## Calculated band gaps of crystals that contain lead

The band gaps of 7 crystals that contain lead were obtained from r2SCAN+D3(BJ) calculations performed with VASP and are collected in the table. The calculations were based on structures relaxed in advance with PBE+D3(BJ). The column for the mean atomic mass is given by the formula and does not depend on the calculations.

\begin{tabular}{lrr}
\hline
crystal & mean atomic mass (u) & band gap (eV) \\
\hline
SnPbBi2 (R3m) & 186 & 0.00 \\
HgPbTeSe (R3m) & 154 & 0.78 \\
SnPbAs2 (R3m) & 119 & 0.39 \\
PbO (Pmn2\_1) & 112 & 2.07 \\
GePbAs2 (R3m) & 107 & 0.00 \\
SiPbAs2 (R3m) & 96 & 0.00 \\
SnPbO2 (I-4m2) & 89 & 0.66 \\
\hline
\end{tabular}

The mean band gap is 0.13 eV for the 3 crystals that contain arsenic and 0.88 eV for those that do not. The band gap and the mean atomic mass appear to be unrelated within this set.